Distance to the site's neighbours, change in volume per atom and maximum gap near the Fermi level for a set of point defects in crystals that contain oxygen

Here we consider 13 point defects in crystals that contain oxygen and report their distance to the site's neighbours, change in volume per atom and maximum gap near the Fermi level, which were calculated at the PBEsol level with Quantum ESPRESSO.

| crystal | crystal structure | defect | mean distance to neighbours (Å) | change in volume (%) | max. gap near the Fermi level (eV) |
|---|---|---|---|---|---|
| K2NbSbO6 | P4/mmm | W-doped, cell of 40 atoms | 1.94 | 0.9 | 0.2 |
| La2AlFeO6 | C2/m | 16.7% N | 1.88 | -1.7 | 0.4 |
| AlCuO2 | P6_3/mmc | 25% Pb | 2.31 | 12.1 | 0.5 |
| Bi2SeO2 | I4/mmm | N-doped, cell of 25 atoms | 2.25 | 0.6 | 0.6 |
| InGaZnO4 | R3m | Al-doped, cell of 28 atoms | 1.83 | 0.2 | 1.3 |
| LaAuO2 | P6_3/mmc | 25% Cd | 2.35 | -3.4 | 1.7 |
| MgZnO2 | P3m1 | 11.1% Al | 1.80 | 0.1 | 1.8 |
| NaNO3 | R-3c | 16.7% F | 2.12 | 7.1 | 2.0 |
| LiNbZnO4 | P4_322 | W-doped, cell of 28 atoms | 1.96 | 0.1 | 2.7 |
| CsAlO2 | I4_1/amd | Hg-doped, −1% biaxial strain in the (001) plane, cell of 32 atoms | 2.17 | 3.3 | 2.9 |
| GeC3O8 | C2 | 12.5% N | 1.46 | -0.2 | 2.9 |
| Ba3SrNb2O9 | P-3m1 | F-doped, cell of 30 atoms | 2.28 | -0.6 | 3.0 |
| Al2O3 | R-3c | F-doped, cell of 40 atoms | 2.07 | 2.5 | 5.4 |

Of all entries, AlCuO2 with 25% Pb shows the largest change in volume per atom and LaAuO2 with 25% Cd the smallest. Within this table, the distance to the site's neighbours and the change in volume per atom show no clear relation to each other. Although the distance to the site's neighbours of AlCuO2 with 25% Pb (2.31 Å) is close to that of F-doped Ba3SrNb2O9 (2.28 Å), the change in volume per atom is quite different: 12.1 % for AlCuO2 with 25% Pb against -0.6 % for F-doped Ba3SrNb2O9.